### Distance to the site's neighbours, change in volume per atom and substitution energy of point defects in crystals that contain gallium

Each row of the table is one of 10 point defects in crystals that contain gallium, and the columns give its distance to the site's neighbours, change in volume per atom and substitution energy. The numbers were calculated in MACE with MACE-MPA-0.

```json
[
  {"crystal": "Ga2InCuO4", "crystal structure": "P-6m2", "defect": "Hg-doped, cell of 32 atoms", "mean distance to neighbours (Å)": 2.2946, "change in volume (%)": 4.1, "substitution energy (eV)": 5.1},
  {"crystal": "GaB5As3P3", "crystal structure": "P3m1", "defect": "Pb-doped, cell of 36 atoms", "mean distance to neighbours (Å)": 2.5157, "change in volume (%)": 2.4, "substitution energy (eV)": 3.7},
  {"crystal": "Al3Ga3AsP5", "crystal structure": "Cm", "defect": "Pb-doped, cell of 24 atoms", "mean distance to neighbours (Å)": 2.6373, "change in volume (%)": 2.9, "substitution energy (eV)": 2.2},
  {"crystal": "LiGa2Pd", "crystal structure": "Heusler", "defect": "Ge-doped, cell of 32 atoms", "mean distance to neighbours (Å)": 2.6923, "change in volume (%)": 0.4, "substitution energy (eV)": 0.4},
  {"crystal": "GaMo2C", "crystal structure": "P6_3/mmc", "defect": "W-doped, cell of 32 atoms", "mean distance to neighbours (Å)": 2.1037, "change in volume (%)": -0.1, "substitution energy (eV)": 0.4},
  {"crystal": "Al3GaSbAs2P", "crystal structure": "Pm", "defect": "Zn-doped, cell of 32 atoms", "mean distance to neighbours (Å)": 2.5098, "change in volume (%)": 0.2, "substitution energy (eV)": 0.3},
  {"crystal": "Nb3Ga", "crystal structure": "Pm-3n", "defect": "Hf-doped, cell of 32 atoms", "mean distance to neighbours (Å)": 3.0491, "change in volume (%)": 0.6, "substitution energy (eV)": -0.1},
  {"crystal": "Ga2In3Sb3As2", "crystal structure": "Cm", "defect": "Se-doped, cell of 30 atoms", "mean distance to neighbours (Å)": 2.7041, "change in volume (%)": 0.8, "substitution energy (eV)": -0.2},
  {"crystal": "GaIn3As4", "crystal structure": "Amm2", "defect": "S-doped, cell of 32 atoms", "mean distance to neighbours (Å)": 2.6749, "change in volume (%)": -0.6, "substitution energy (eV)": -0.3},
  {"crystal": "Al2GaInN4", "crystal structure": "P3m1", "defect": "Mg-doped, cell of 32 atoms", "mean distance to neighbours (Å)": 2.0526, "change in volume (%)": -1.3, "substitution energy (eV)": -1.5}
]
```

The highest substitution energy here is that of Hg-doped Ga2InCuO4, 5.1 eV, and the lowest is that of Mg-doped Al2GaInN4, -1.5 eV. As a rule, the substitution energy is higher where the change in volume per atom is larger. This is a tendency, not a strict law. Compare Se-doped Ga2In3Sb3As2 with W-doped GaMo2C. Although Se-doped Ga2In3Sb3As2 has the larger change in volume per atom (0.8 %, against -0.1 %), its substitution energy of -0.2 eV is lower than the 0.4 eV of W-doped GaMo2C. The defects are neutral. Their energies are given for atoms exchanged with the pure elements.